Computed ionisation energy and surface energy for films that contain oxygen

We collect here the ionisation energy and surface energy of 8 films that contain oxygen. revPBE calculations in SIESTA 5.4.2 provide every value.

```
crystal        crystal structure    film  ionisation energy (eV)  surface energy (J/m²)
NaBiO2(001)                 C2/c   4.8 Å                   4.450                  0.231
YTaO4(100)                 I-4m2   8.0 Å                   6.210                  0.532
Nb2O5(100)                  C2/m  12.9 Å                   5.525                  0.558
Ta2O5(010)                  Pmmn  13.1 Å                   5.228                  0.565
TiO2(100)                   C2/m  11.7 Å                   7.276                  0.594
In2O3(0001)                 R-3c   4.9 Å                   5.617                  1.009
HfGeO4(10-10)             P6_3mc   5.2 Å                   5.434                  1.057
HfO2(100)               P4_2/nmc   5.4 Å                   4.720                  1.639
```

The surface energy varies from crystal to crystal without any evident link to the ionisation energy. TiO2(100) has the highest ionisation energy in the table, 7.276 eV, and NaBiO2(001) the lowest, 4.450 eV.